The following table holds the formation energy, band gap and effective electron mass of 18 crystals that contain caesium. All values come from calculations with PBEsol in VASP 6.6.1.

```
crystal         structure  formation energy (eV/atom)  band gap (eV)  electron mass (mₑ)
CsRbPb2IBr2Cl3       Pmm2                      −1.391           1.56                0.24
CsKZnS2O6             R3m                      −1.636           3.96                0.53
Cs4Pb4Br11Cl           Pm                      −1.437           2.78                0.67
Cs4NiPdAs4           C2/m                      −0.478           0.49                0.63
CsNa3S2              C2/m                      −1.018           1.94                0.30
CsLaAsCl              R3m                      −1.487           1.51                0.77
CsScSe2              R-3m                      −1.597           1.15                0.50
Cs2Ge2Br3Cl3        P-4m2                      −1.319           0.44                0.10
Cs3LiF4             Pm-3m                      −2.481           4.27                0.55
Cs7KF8              Fm-3m                      −2.668           5.32                0.41
CsRbSe             P4/mmm                      −1.074           1.81                0.32
CsNa2As           Heusler                      −0.285           0.58                0.07
CsRbPtCl6           F-43m                      −1.323           1.88                0.76
Cs2PO3F              Pnma                      −2.482           4.60                0.43
CsK3Se5S               P1                      −0.806           0.79                0.57
Cs4Pb4BrCl11           Pm                      −1.541           3.10                0.75
Cs3Mg3Br5Cl4          P-1                      −1.896           4.11                0.37
CsKAgBiBr6          F-43m                      −1.209           1.08                0.28
```

We find no clear connection between the formation energy and the effective electron mass here. CsLaAsCl has the largest effective electron mass in the table (0.77 mₑ), and CsNa2As has the smallest effective electron mass (0.07 mₑ).